We calculated the density and maximum zone-centre phonon frequency without LO shift for 10 crystals that contain molybdenum with MACE-MPA-0 in MACE 0.3.16. The results are given in the table. Unlike the other columns, the mean atomic mass was not calculated but taken from the chemical formula.

| crystal | mean atomic mass (u) | density (g/cm³) | max. phonon at Γ, no LO shift (cm⁻¹) |
|---|---|---|---|
| TaMoN2 (Pmm2) | 76 | 12.078 | 567.8 |
| RuMo (WC type) | 99 | 10.986 | 119.0 |
| NiMo (R-3m) | 77 | 9.570 | 154.9 |
| HfTiMoC (P6_3mc) | 84 | 9.342 | 504.4 |
| TiCoMo (Ima2) | 68 | 7.954 | 254.0 |
| TiMoC2 (P4/mmm) | 42 | 6.775 | 511.0 |
| Al5Mo3 (P4/mmm) | 53 | 5.812 | 311.7 |
| Zn2MoSiO7 (Cm) | 33 | 4.351 | 935.2 |
| MnZnAl9Mo (P-6m2) | 38 | 3.967 | 302.1 |
| Cr2MoO9 (Cmmm) | 29 | 3.290 | 688.9 |

The table showed a tendency for the maximum zone-centre phonon frequency without LO shift to be lower in crystals whose mean atomic mass was higher. Comparing TaMoN2 with MnZnAl9Mo gave a counterexample. The mean atomic mass of TaMoN2, 76 u, was higher than that of MnZnAl9Mo, 38 u, whereas its maximum zone-centre phonon frequency without LO shift, 567.8 cm⁻¹, was higher than the 302.1 cm⁻¹ found for MnZnAl9Mo. We also recorded an exception for HfTiMoC against TiCoMo. With mean atomic mass values of 84 u and 68 u, HfTiMoC was the one with the higher mean atomic mass, but its maximum zone-centre phonon frequency without LO shift (504.4 cm⁻¹) was higher than that of TiCoMo (254.0 cm⁻¹). In this set, the maximum zone-centre phonon frequency without LO shift ranged from 119.0 cm⁻¹ for RuMo to 935.2 cm⁻¹ for Zn2MoSiO7.